For 7 crystals that contain vanadium, we calculate the degree of spin polarisation near the Fermi level and density of states near the Fermi level with PBEsol, running the calculations in FLEUR, and collect the results in the table below. Before these calculations, r2SCAN relaxes the crystal structures.

```
crystal            degree of spin polarisation (%)  DOS within 0.2 eV of the Fermi level (states/eV per atom)
Cs2NaVCl6 (Fm-3m)                           100.00                                                        0.8
VCu8 (I4/mmm)                                37.87                                                        0.7
VAg8 (I4/mmm)                                48.95                                                        0.7
NbVO4 (Cmmm)                                 91.97                                                        0.7
VO2 (P4_2/mnm)                               89.31                                                        0.5
MgVN2 (P3m1)                                 99.48                                                        0.4
Sr2VO4 (I4/mmm)                              83.92                                                        0.3
```

Cs2NaVCl6 has the highest degree of spin polarisation near the Fermi level in the table, 100.00 %, while VCu8 has the lowest, 37.87 %. The density of states near the Fermi level and the degree of spin polarisation near the Fermi level show no clear relation in this table.